This table collects calculated mean nearest-neighbour distance and surface energy for 10 films with (11-20) faces that contain aluminium. The calculations used MEAM and were carried out in LAMMPS 22 Jul 2025.

| crystal | crystal structure | film | mean nearest-neighbour distance (Å) | surface energy (J/m²) |
|---|---|---|---|---|
| MgAl2(11-20) | P-3m1 | 5.9 Å | 2.8286 | 0.76 |
| MgAl7(11-20) | R-3m | 7.2 Å | 2.7738 | 0.81 |
| TiAl(11-20) | WC type | 7.2 Å | 2.7446 | 1.77 |
| Al(11-20) | hcp | 11.4 Å | 2.7250 | 0.86 |
| Al3Ni(11-20) | R-3m | 5.7 Å | 2.5353 | 1.15 |
| TiAl2Ni3(11-20) | P-3m1 | 4.1 Å | 2.4904 | 1.87 |
| Al2Ni(11-20) | CdI2 type | 4.2 Å | 2.4626 | 1.16 |
| Al2Co(11-20) | P-3m1 | 6.9 Å | 2.3828 | 1.53 |
| TiAlN2(11-20) | R-3m | 8.7 Å | 2.0420 | 2.61 |
| AlN(11-20) | wurtzite | 7.8 Å | 1.8759 | 1.79 |

Crystals with a larger mean nearest-neighbour distance tend to have a lower surface energy, though not without exception. The tendency does not hold for TiAl(11-20) and Al3Ni(11-20). Although TiAl(11-20) has a larger mean nearest-neighbour distance (2.7446 Å against 2.5353 Å), its surface energy is higher (1.77 J/m² against 1.15 J/m²). A close match in mean nearest-neighbour distance (2.7738 Å for MgAl7(11-20), 2.7446 Å for TiAl(11-20)) does not carry over to surface energy, which is 0.81 J/m² for MgAl7(11-20) and 1.77 J/m² for TiAl(11-20).